Below are 18 crystals of space group Pmmm. The columns give their Poisson's ratio, bulk modulus and Young's modulus. These values come from PET-OMat-S calculations in UPET 0.3.1.

```
crystal,Poisson's ratio,bulk modulus (GPa),Young's modulus (GPa)
InCuAu2,0.412,104.01,55.13
Fe2CoCu,0.340,145.83,140.03
TiAlCoPt,0.329,172.66,177.64
Mn2NiPt,0.321,138.57,148.66
NiIrW2,0.321,282.06,303.07
Re7W,0.314,328.18,365.66
TiAlCoIr,0.313,187.58,210.20
HfNb3O8,0.309,216.16,247.04
V2Ni5Pd5,0.307,180.86,209.81
Mg2Co3Ni3C2,0.303,185.16,218.74
Fe3Ni4Pt,0.297,173.87,211.74
Hf2TiNbN4,0.295,275.15,339.04
Mn2Ni5Pd,0.291,172.30,216.41
La2Sn5Pb,0.277,51.65,69.25
Zr5TiN6,0.269,238.14,330.16
LiLaCdSb2,0.256,39.73,58.18
LiLaVAs2,0.237,69.14,108.93
FePd2Pt,0.200,107.07,192.89
```

The bulk modulus ranges from 39.73 GPa to 328.18 GPa. The low end is LiLaCdSb2. The high end is Re7W. Crystals with a higher Young's modulus mostly have a higher bulk modulus as well. This is a tendency, not a strict rule. An exception: Mn2Ni5Pd has a Young's modulus of 216.41 GPa, above the 209.81 GPa of V2Ni5Pd5. Its bulk modulus, 172.30 GPa, is lower than the 180.86 GPa of V2Ni5Pd5. The mean bulk modulus is 53.51 GPa for the 3 crystals that contain lanthanum. It is 193.84 GPa for the others.